Calculated lattice parameter a, density and formation energy of crystals of space group P4/nmm that contain selenium

For 7 crystals of space group P4/nmm that contain selenium, I calculated the lattice parameter a, density and formation energy with PBEsol as implemented in the unnamed plane-wave code. The results are collected in the following table. The column with the mean atomic mass is determined by the formula of each crystal rather than by the calculations.

```
crystal  a (Å)  mean atomic mass (u)  density (g/cm³)  formation energy (eV/atom)
Pb2TeSe  4.444                   155             8.32                     -0.4345
NaAuSe   4.153                   100             7.91                     -0.4281
InAgSe2  3.922                    95             7.22                     -0.2822
Cd2SeS   3.901                    84             6.64                     -0.5094
NaAgSe   4.199                    70             5.49                     -0.5993
NaCuSe   4.023                    55             4.98                     -0.5840
CsNaSe   5.088                    78             3.54                     -0.8060
```

There is a general tendency for the density to be higher when the mean atomic mass is higher. The tendency does not hold for CsNaSe and NaAgSe. The mean atomic mass of CsNaSe is higher (78 u, against 70 u for NaAgSe). Its density is lower (3.54 g/cm³, against 5.49 g/cm³). Even with heavier atoms, CsNaSe is less dense than NaAgSe. The reason is the volume per atom, which is 36.717 Å³ for CsNaSe and 21.155 Å³ for NaAgSe. I obtain the highest density for Pb2TeSe, with 8.32 g/cm³, and the lowest for CsNaSe, with 3.54 g/cm³.